Listed here are 13 crystals of space group Cm together with their Young's modulus, transverse speed of sound and bulk modulus, each value having been calculated at the PBEsol level in VASP 6.6.1.

| crystal | Young's modulus (GPa) | transverse speed of sound (km/s) | bulk modulus (GPa) |
|---|---|---|---|
| Cs2Ge2Br3Cl3 | 24 | 1.581 | 16 |
| MgZn2CdTe4 | 46 | 1.809 | 44 |
| Cd4Te3S | 38 | 1.576 | 45 |
| GaIn2SbAs2 | 70 | 2.217 | 54 |
| AlIn2SbAs2 | 70 | 2.292 | 55 |
| Al2In3SbAs4 | 76 | 2.418 | 59 |
| GaAgHg2SeS3 | 48 | 1.643 | 62 |
| In2CdSnAsP3 | 77 | 2.429 | 63 |
| Al2GaInSbAsP2 | 84 | 2.760 | 66 |
| Al3Ga3Sb2As3P | 96 | 2.905 | 66 |
| Al5SbAs3P | 96 | 3.237 | 70 |
| Ga2InAsP2 | 105 | 2.953 | 73 |
| Al2GaB3N6 | 356 | 5.934 | 250 |

A higher Young's modulus is usually accompanied by a higher transverse speed of sound in this table. Not every pair follows the trend. Cd4Te3S, whose Young's modulus is higher than that of Cs2Ge2Br3Cl3 (38 GPa versus 24 GPa), has a transverse speed of sound of 1.576 km/s, which is lower than the 1.581 km/s found for Cs2Ge2Br3Cl3. The Young's modulus is highest for Al2GaB3N6, with 356 GPa, and lowest for Cs2Ge2Br3Cl3, with 24 GPa.